Calculated longitudinal speed of sound, bulk modulus, effective hole mass and minimum direct gap of crystals of space group C2/c

Below are 7 crystals of space group C2/c. For each, the longitudinal speed of sound, bulk modulus, effective hole mass and minimum direct gap were calculated. The calculations used PBEsol in VASP.

```
crystal    longitudinal speed of sound (km/s)  bulk modulus (GPa)  hole mass (mₑ)  minimum direct gap (eV)
CaCdSi2O6                                 6.0                  99            2.18                    3.796
MgSe2O5                                   4.6                  48            1.91                    3.480
BiO2                                      3.9                  87            1.82                    1.259
YNbO4                                     6.6                 155            1.77                    3.723
NaSbO2                                    3.8                  41            0.85                    1.256
AlInS2                                    3.3                  24            0.50                    0.798
Sc2AlN3                                  10.1                 221            0.40                    1.468
```

The longitudinal speed of sound tends to follow the bulk modulus. It is mostly higher where the bulk modulus is higher. Check BiO2 and MgSe2O5 for yourself. BiO2 has the higher bulk modulus (87 GPa, against 48 GPa for MgSe2O5), yet its longitudinal speed of sound (3.9 km/s) is lower than that of MgSe2O5 (4.6 km/s). For Sc2AlN3, the bulk modulus is 221 GPa. No other crystal here reaches that. At the other end stands AlInS2, with 24 GPa.